This data set lists the density of states near the Fermi level, Fermi velocity and density of 14 crystals that contain platinum, all calculated with PBE in VASP 6.6.1.

| crystal | DOS within 0.2 eV of the Fermi level (states/eV per atom) | mean Fermi velocity (×10⁵ m/s) | density (g/cm³) |
|---|---|---|---|
| FeNi2Pt (C2/m) | 1.3 | 2.39 | 12.2 |
| CoNiPt2 (Pmmm) | 1.2 | 3.05 | 15.7 |
| MnFePdPt (P4mm) | 1.1 | 2.44 | 11.6 |
| VPt3 (Cu3Au type) | 1.1 | 2.53 | 17.6 |
| LiPtRhBi (F-43m) | 0.9 | 2.68 | 12.5 |
| FePt2 (P-3m1) | 0.8 | 4.93 | 16.8 |
| FePt2 (I4/mmm) | 0.7 | 5.21 | 17.0 |
| PtW (Pmma) | 0.7 | 3.89 | 20.2 |
| Sc2GaPt (Heusler) | 0.6 | 4.73 | 7.9 |
| CuPtAsI (P3m1) | 0.6 | 3.52 | 8.6 |
| MnAlPt2 (Heusler) | 0.5 | 6.49 | 13.2 |
| NiPtSn2 (P-3m1) | 0.5 | 7.96 | 10.6 |
| Mg2PdPt (C2/m) | 0.4 | 7.25 | 8.7 |
| Pt3Sn (Cu3Au type) | 0.3 | 3.00 | 17.5 |

There is no clear connection between the density and the density of states near the Fermi level among these crystals. The density ranges from 7.9 g/cm³ for Sc2GaPt to 20.2 g/cm³ for PtW. VPt3 and Pt3Sn are a useful pair to compare. Their density is nearly equal, 17.6 g/cm³ and 17.5 g/cm³, while the density of states near the Fermi level differs clearly, 1.1 states/eV per atom and 0.3 states/eV per atom.

PBE usually gives volumes slightly larger than measured, and so densities slightly too low.